## Calculated volume per atom and minimum direct gap of crystals of space group Fm-3m

VASP calculations with r2SCAN provided the volume per atom and minimum direct gap of the 14 crystals of space group Fm-3m in the table.

```
crystal	volume per atom (Å³)	minimum direct gap (eV)
Rb2SiF6	16.38	8.3
KLi2InF6	18.12	5.4
Cs2PbF6	21.76	4.5
Ba2SrSO6	13.72	4.2
Ba2LuNbO6	14.69	3.5
NaLaHf2O6	13.54	3.4
Sr2MgWO6	12.38	3.3
AsF3	9.66	3.1
Tl2SeBr6	31.55	2.2
Ba2MgSO6	11.91	2.1
TaPb2BiO6	15.42	1.2
Sr6BiPN2	27.29	0.7
Rb2SnI6	44.53	0.4
MgV2O6	11.02	0.2
```

No clear relation between the minimum direct gap and the volume per atom is apparent in the table. The 7 crystals that contain oxygen have a mean volume per atom of 13.24 Å³, the others a mean of 24.18 Å³.